Calculated formation energy, mean nearest-neighbour distance, effective electron mass and minimum direct gap of crystals of space group Cm

Listed below are 11 crystals of space group Cm together with their formation energy, mean nearest-neighbour distance, effective electron mass and minimum direct gap. All values were calculated with PBE using VASP 6.6.1.

```
crystal     formation energy (eV/atom)  mean nearest-neighbour distance (Å)  electron mass (mₑ)  minimum direct gap (eV)
AlGa2As3                       -0.3915                               2.4842                0.03                    0.490
Al3In2As4P                     -0.3862                               2.4781                0.07                    0.848
ZrHf2SiS8                      -1.1355                               2.3711                0.56                    1.186
Al5GaP5N                       -0.5664                               2.2331                0.25                    0.839
La3ScO6                        -3.4186                               2.2231                0.76                    3.202
KScCd2F8                       -2.7628                               2.1084                0.69                    3.594
Mg3Zn2CdO6                     -1.9623                               2.0094                0.25                    1.373
LuGa2InO6                      -2.1488                               1.9631                0.25                    1.928
LaNb2AlO8                      -2.8487                               1.9197                1.49                    3.252
GaAl3N4                        -1.1706                               1.9091                0.27                    3.353
Al2B2PN3                       -0.7567                               1.7033                0.48                    1.676
```

When the crystals are compared by mean nearest-neighbour distance, those with the larger values are mostly found to have a smaller minimum direct gap. KScCd2F8 and Al2B2PN3 go against this. Although the mean nearest-neighbour distance of KScCd2F8 (2.1084 Å) is larger than that of Al2B2PN3 (1.7033 Å), a larger minimum direct gap is obtained for KScCd2F8: 3.594 eV against 1.676 eV.